**Calculated formation energy and volume per atom in crystals of four elements**

Calculated formation energy and volume per atom are given here for 10 crystals of four elements. The method is rVV10, and the program is the unnamed code.

```
crystal             formation energy (eV/atom)  volume per atom (Å³)
SnPb3TeSe3 (Pm)                         −0.488                31.672
GeSb2Te2Se2 (Cm)                        −0.155                29.990
Sc2GeTe2Se2 (R-3m)                      −0.314                28.343
ZrPtSb2Br2 (Pm)                         −0.635                27.210
PdPtS4O10 (P-1)                         −0.941                14.724
ScNbPb2F6 (Amm2)                        −2.453                16.516
GeSnSb4Te8 (Cm)                         −0.138                33.573
Zr2AlRh4Pb (R-3m)                       −0.710                17.501
Nb3WTe6Se2 (P3m1)                       −0.352                26.476
GeSb2Te2Se2 (R-3m)                      −0.053                28.848
```

Of the crystals in the table, GeSb2Te2Se2 (R-3m) has the highest formation energy, at −0.053 eV/atom. The lowest formation energy belongs to ScNbPb2F6, at −2.453 eV/atom. Where the volume per atom is larger, the formation energy is usually higher too. The tendency fails for SnPb3TeSe3 and Sc2GeTe2Se2. The volume per atom is 31.672 Å³ for SnPb3TeSe3 and 28.343 Å³ for Sc2GeTe2Se2. The formation energy is −0.488 eV/atom for SnPb3TeSe3 and −0.314 eV/atom for Sc2GeTe2Se2, so that of SnPb3TeSe3 is lower. Averaged over the 6 crystals that contain tellurium, the formation energy is −0.250 eV/atom. Averaged over the others, it is −1.185 eV/atom.